Band gap and electronic permittivity for crystals of space group R3m

This table holds band gap and electronic permittivity of 7 crystals of space group R3m, all worked out by calculation in Quantum ESPRESSO with LDA. Before these calculations, each structure was relaxed using PBEsol. Measured band gaps are usually larger than those from LDA.

```
crystal  band gap (eV)  electronic relative permittivity
AlBN2            3.046                               4.8
MgZnO2           1.654                               3.9
AlBPN            0.692                               7.2
Al2O3            4.107                               3.3
KNbO3            2.118                               5.5
Al2AsP           1.263                               9.0
GaBN2            2.849                               5.4
```

Crystals with a higher electronic permittivity mostly have a smaller band gap. GaBN2 goes against this. Its electronic permittivity is higher than that of MgZnO2 (5.4 against 3.9), yet its band gap is larger (2.849 eV against 1.654 eV).